For 12 point defects in crystals that contain zinc we calculated the distance to the site's neighbours and maximum atomic spin moment with PBE, using VASP, and collected the results in the table below.

| crystal | crystal structure | defect | mean distance to neighbours (Å) | max. spin moment of an atom (μB) |
|---|---|---|---|---|
| MgZn4O5 | R3m | Mn-doped, cell of 30 atoms | 2.04 | 4.28 |
| Mg2Zn2CdO5 | R3m | 16.7% Mn | 2.02 | 4.21 |
| ScZnInO4 | Imma | Mn-doped, cell of 28 atoms | 2.08 | 3.64 |
| Zn5Ni4Ag | P4/mmm | 25% Fe | 2.65 | 2.39 |
| MgZn2Cd2O5 | R3m | Cu-doped, cell of 30 atoms | 1.99 | 0.55 |
| MgZn4CuO6 | P3m1 | 8.33% Al | 1.82 | 0.45 |
| MgZnGeO4 | C2/m | 12.5% N | 1.78 | 0.40 |
| Zn5CdO6 | P3m1 | P-doped, cell of 36 atoms | 2.29 | 0.25 |
| KMg3ZnAsO3 | Amm2 | Si-doped, cell of 36 atoms | 2.82 | 0.21 |
| InGaZnO4 | R3m | Cd-doped, cell of 28 atoms | 2.17 | 0.20 |
| MgZnF4 | P-42_1m | Li-doped, cell of 24 atoms | 2.08 | 0.10 |
| ZnGeO3 | R-3 | Al-doped, cell of 40 atoms | 1.93 | 0.07 |

- Mn-doped MgZn4O5 has the largest maximum atomic spin moment in the table, at 4.28 μB. The smallest maximum atomic spin moment belongs to Al-doped ZnGeO3, at 0.07 μB.
- Within this set, there is no clear link between distance to the site's neighbours and maximum atomic spin moment.
- The distance to the site's neighbours is almost the same for Mn-doped MgZn4O5 (2.04 Å) and Li-doped MgZnF4 (2.08 Å), yet the maximum atomic spin moment differs clearly, 4.28 μB against 0.10 μB.